The table below lists the elastic constant C44, shear modulus and elastic constant C33 of 10 crystals that contain nitrogen, all calculated with GFN1-xTB in tblite.

| crystal | C44 (GPa) | shear modulus (GPa) | C33 (GPa) |
|---|---|---|---|
| In6As3P2N (P31m) | 12.55 | 17.94 | 108 |
| Al4Ga2As5N (P3m1) | 20.44 | 25.74 | 128 |
| ZrSi5N8 (I-4) | 74.85 | 59.31 | 242 |
| Si5PbN8 (I-4) | 97.00 | 82.38 | 261 |
| Ti4MoN3 (P6_3/mmc) | 66.31 | 69.55 | 337 |
| AlB3P2N2 (R3m) | 98.54 | 95.53 | 371 |
| HfTi3CN3 (P4mm) | 106.99 | 120.68 | 375 |
| ZrSi5N8 (R-3m) | 139.10 | 148.39 | 441 |
| GaB4P2N3 (R3m) | 109.45 | 113.32 | 492 |
| B2PN (R3m) | 161.16 | 170.77 | 580 |

In most cases, the crystal with the higher shear modulus also has the higher elastic constant C44. Compare Ti4MoN3 with ZrSi5N8 (I-4). Although Ti4MoN3 has the higher shear modulus of the two (69.55 GPa against 59.31 GPa), its elastic constant C44 of 66.31 GPa is lower than the 74.85 GPa of ZrSi5N8 (I-4).